# Table of minimum direct gap and ionisation energy for films that contain sulfur

The table lists 10 films that contain sulfur together with their minimum direct gap and ionisation energy. All values were calculated with PBE+D3 in CP2K 2026.2. The geometries used here come from an earlier relaxation with PBE.

| crystal | crystal structure | film | minimum direct gap (eV) | ionisation energy (eV) |
|---|---|---|---|---|
| Zn3CdS4(11-20) | – | 8 Å, S at the surface | 2.3 | 6.20 |
| CuSbS2(010) | Pnma | 7.7 Å | 1.1 | 5.08 |
| Cd5Te4S(11-20) | R3m | 6.9 Å | 1.5 | 5.39 |
| AgPS3(110) | C2/m | 5.7 Å | 1.6 | 5.74 |
| In2S3(10-11) | R-3c | 8.2 Å | 1.4 | 6.70 |
| Cd5Te2Se2S(11-20) | R3m | 8.9 Å | 1.3 | 5.37 |
| GaInS3(010) | Cm | 5.8 Å | 1.9 | 6.22 |
| Zn6Cd2S7O(11-20) | – | 8 Å, O at the surface | 1.9 | 5.97 |
| La2SO2(11-20) | P-3m1 | 10.2 Å | 2.5 | 4.02 |
| CdS(11-20) | wurtzite | 10.5 Å | 1.7 | 6.06 |

Does the minimum direct gap follow the ionisation energy? For these crystals, no clear pattern emerges. Of all the crystals, La2SO2(11-20) has the largest minimum direct gap, with 2.5 eV. At the other end stands CuSbS2(010), with 1.1 eV.